**Calculated density of states near the Fermi level and mean nearest-neighbour distance of films with (11-20) faces**

Calculations with PBEsol in GPAW 26.7.0 gave the density of states near the Fermi level and mean nearest-neighbour distance of 7 films with (11-20) faces, which are listed in the table.

| crystal | crystal structure | film | DOS within 0.2 eV of the Fermi level (states/eV per atom) | mean nearest-neighbour distance (Å) |
|---|---|---|---|---|
| AlB2(11-20) | P6/mmm | 6.0 Å | 0.23 | 1.9036 |
| TaNbC2(11-20) | P-6m2 | 5.5 Å | 0.27 | 2.0732 |
| NbInSi2(11-20) | R3m | 5.2 Å | 0.50 | 2.5198 |
| AlAs(11-20) | – | 9 Å, As at the surface | 0.25 | 2.5389 |
| SrSi2(11-20) | R-3m | 7.8 Å | 0.49 | 2.5648 |
| Ba2Ca3Al5Si5(11-20) | – | 10 Å, Ba at the surface | 0.49 | 2.6714 |
| BaSrAlGa3(11-20) | P3m1 | 6.6 Å | 0.69 | 2.8270 |

Of all entries, BaSrAlGa3(11-20) gave the highest density of states near the Fermi level (0.69 states/eV per atom) and AlB2(11-20) the lowest (0.23 states/eV per atom). Where the density of states near the Fermi level was higher, the mean nearest-neighbour distance was usually larger too. An exception appeared between NbInSi2(11-20) and SrSi2(11-20). The density of states near the Fermi level was 0.50 states/eV per atom for NbInSi2(11-20) and 0.49 states/eV per atom for SrSi2(11-20), but the mean nearest-neighbour distance was 2.5198 Å and 2.5648 Å, so the mean nearest-neighbour distance of NbInSi2(11-20) was smaller.